# Table of change in volume per atom, distance to the site's neighbours and maximum gap near the Fermi level for point defects in crystals that contain silicon

For 11 point defects in crystals that contain silicon I have put together the change in volume per atom, distance to the site's neighbours and maximum gap near the Fermi level below. None of these numbers are measured. They come from PBE calculations run in the unnamed code.

| crystal | crystal structure | defect | change in volume (%) | mean distance to neighbours (Å) | max. gap near the Fermi level (eV) |
|---|---|---|---|---|---|
| LuScSi2O7 | C2 | F-doped, cell of 33 atoms | 1.8 | 1.7045 | 4.558 |
| SiO2 | rutile | N-doped, +1% biaxial strain in the (001) plane, cell of 24 atoms | 0.5 | 1.8227 | 3.860 |
| Si2GeO6 | C2 | Bi-doped, cell of 36 atoms | 6.3 | 2.1267 | 3.340 |
| Si4GeC5 | R3m | B-doped, cell of 40 atoms | -1.6 | 1.7824 | 1.931 |
| Si4SnC5 | I-4m2 | In-doped, cell of 50 atoms | 0.1 | 2.1821 | 1.035 |
| Mg2SiSnN4 | I-4 | C-doped, cell of 40 atoms | 0.9 | 1.8558 | 1.020 |
| HfSi5C6 | Pm | N-doped, cell of 24 atoms | -0.8 | 1.9633 | 0.991 |
| HfSiC2 | P3m1 | Ga-doped, cell of 32 atoms | 1.1 | 2.0943 | 0.904 |
| SiGe | zinc blende | P-doped, cell of 32 atoms | -1.2 | 2.3607 | 0.565 |
| TiSiC2 | Cm | As-doped, cell of 40 atoms | 3.3 | 2.3288 | 0.535 |
| Si7Ge8Sn | Cm | Sb-doped, cell of 32 atoms | 2.4 | 2.6838 | 0.249 |

There is a tendency for a larger maximum gap near the Fermi level to go with a smaller distance to the site's neighbours. It is a tendency, not a strict rule. An example that does not fit is Bi-doped Si2GeO6, whose maximum gap near the Fermi level of 3.340 eV is larger than the 1.020 eV of C-doped Mg2SiSnN4, while its distance to the site's neighbours, at 2.1267 Å, is larger than the 1.8558 Å of C-doped Mg2SiSnN4. The 3 crystals that contain oxygen have a mean maximum gap near the Fermi level of 3.919 eV, the others one of 0.904 eV. Of the crystals in the table, F-doped LuScSi2O7 has the largest maximum gap near the Fermi level (4.558 eV) and Sb-doped Si7Ge8Sn the smallest maximum gap near the Fermi level (0.249 eV).